Collected here are 17 crystals that contain gold together with their density of states near the Fermi level and Fermi velocity, as calculated in FLEUR MaX-R8.1 with PBEsol. The geometries were taken from an earlier relaxation with PBE, a method different from the one used here. The column with the mean atomic mass comes from the formula of each crystal, not from the calculations.

| crystal | structure | DOS within 0.2 eV of the Fermi level (states/eV per atom) | mean atomic mass (u) | mean Fermi velocity (×10⁵ m/s) |
|---|---|---|---|---|
| Al2Au | antifluorite | 0.31 | 84 | 10.87 |
| MnAu2 | I4/mmm | 0.33 | 150 | 7.85 |
| AgAuBi2 | Immm | 0.47 | 181 | 7.48 |
| AuW | CsCl type | 1.31 | 190 | 3.46 |
| In2Au | antifluorite | 0.35 | 142 | 11.50 |
| Zn2CuAu | Heusler | 0.25 | 98 | 13.53 |
| MnAuSb | half-Heusler | 0.47 | 125 | 4.54 |
| LiAu3 | I4/mmm | 0.24 | 149 | 10.64 |
| AuBi2 | P6/mmm | 0.50 | 205 | 9.30 |
| CuAuO2 | R-3m | 0.50 | 73 | 3.27 |
| CuAu | P4/mmm | 0.30 | 130 | 9.28 |
| LuInAu2 | Heusler | 0.42 | 171 | 9.05 |
| La2ZnAu | P4/mmm | 0.94 | 135 | 3.36 |
| Sc2AgAu | Heusler | 0.82 | 99 | 4.07 |
| AlAuTe2 | R-3m | 0.45 | 120 | 7.13 |
| Ni3Au | Cu3Au type | 1.76 | 93 | 2.13 |
| NiAuSn2 | P-3m1 | 0.48 | 123 | 7.02 |

Among these crystals, Ni3Au has the lowest Fermi velocity, 2.13 ×10⁵ m/s, and Zn2CuAu the highest, 13.53 ×10⁵ m/s. The Fermi velocity and the density of states near the Fermi level largely run against each other: a higher Fermi velocity usually comes with a lower density of states near the Fermi level. One exception is AuBi2, which has a higher Fermi velocity than AlAuTe2 (9.30 ×10⁵ m/s against 7.13 ×10⁵ m/s) but a higher density of states near the Fermi level (0.50 states/eV per atom against 0.45 states/eV per atom). In2Au and CuAu likewise break the trend: In2Au has the higher Fermi velocity (11.50 ×10⁵ m/s against 9.28 ×10⁵ m/s), yet its density of states near the Fermi level of 0.35 states/eV per atom is higher than the 0.30 states/eV per atom found for CuAu.